## Calculated band gaps for crystals that contain tellurium

For 8 crystals that contain tellurium we calculated the band gaps with AM05 in Elk, and the table collects the results. The geometry of each crystal comes from an earlier relaxation with PBEsol. Keep in mind that the mean atomic mass comes from the formula, not from the calculations.

| crystal | mean atomic mass (u) | band gap (eV) |
|---|---|---|
| GeSnTe2 (P4/mmm) | 111.63 | 0.0 |
| GeTe (NiAs type) | 100.11 | 0.0 |
| ScTe (rock salt) | 86.28 | 0.0 |
| CuTe (rock salt) | 95.57 | 0.0 |
| GeTe (rock salt) | 100.11 | 0.2 |
| CeTeO (half-Heusler) | 94.57 | 0.8 |
| Ca2TeSe (P-6m2) | 71.68 | 1.6 |
| BeTe (zinc blende) | 68.31 | 1.9 |

Roughly speaking, the crystals with the larger band gap are the ones with the lower mean atomic mass, though there are exceptions. Not every pair fits. For GeTe (rock salt) the band gap is 0.2 eV and for ScTe it is 0.0 eV, so GeTe (rock salt) is ahead there. Its mean atomic mass, however, is higher: 100.11 u for GeTe (rock salt), 86.28 u for ScTe. A quick split helps here: the 3 crystals that contain germanium come to 0.1 eV in mean band gap, the others to 0.9 eV. As a rule, band gaps from AM05 are smaller than measured ones.